For 6 point defects in crystals that contain titanium, the gap between filled and empty levels and maximum atomic spin moment were calculated with HSEsol in VASP and are given in the table. All structures had been relaxed with r2SCAN before the values were calculated.

```
crystal,crystal structure,defect,gap between filled and empty levels (eV),max. spin moment of an atom (μB)
TiC,zinc blende,"Cu interstitial, cell of 55 atoms",0.00,0.040
PbTiO3,P4mm,"Rh-doped, cell of 40 atoms",2.08,0.836
ThTi2O6,C2/c,"H interstitial, cell of 37 atoms",1.43,0.417
Zr2HfTiO8,I-4,"In-doped, cell of 48 atoms",0.00,0.080
Ba4Zr2HfTiO12,I4mm,4.17% N,1.86,0.530
TiO2,P4_2/mnm,"Ti vacancy, cell of 23 atoms",1.44,0.939
```

Where the gap between filled and empty levels is larger, the maximum atomic spin moment is usually larger too. This does not hold for Rh-doped PbTiO3 and the Ti vacancy in TiO2. The gap between filled and empty levels of Rh-doped PbTiO3 is larger, 2.08 eV against 1.44 eV, while its maximum atomic spin moment is smaller, 0.836 μB against 0.939 μB.